This table collects density and elastic constant C12 for 8 crystals that contain barium, each calculated with PBE in SIESTA.

```
crystal    structure  density (g/cm³)  C12 (GPa)
Ba4GeBr4       P-43m              3.7         21
Ba2ZrPbO6      Fm-3m              7.0         70
Ba2LaNbO6      Fm-3m              6.0         63
BaSr3          Fm-3m              3.1         13
Ba2YNbO6       Fm-3m              5.9         69
Ba2LuNbO6      Fm-3m              7.0         69
BaBr2       fluorite              4.2         15
BaCd2As2       P-3m1              6.1         35
```

As a rule, the entries with a higher density are also those with a higher elastic constant C12. The trend does not hold for BaCd2As2 and Ba2YNbO6. Although the density of BaCd2As2 is higher (6.1 g/cm³ versus 5.9 g/cm³), its elastic constant C12 is lower (35 GPa versus 69 GPa). The 4 crystals that contain oxygen have a mean density of 6.5 g/cm³, the others one of 4.3 g/cm³.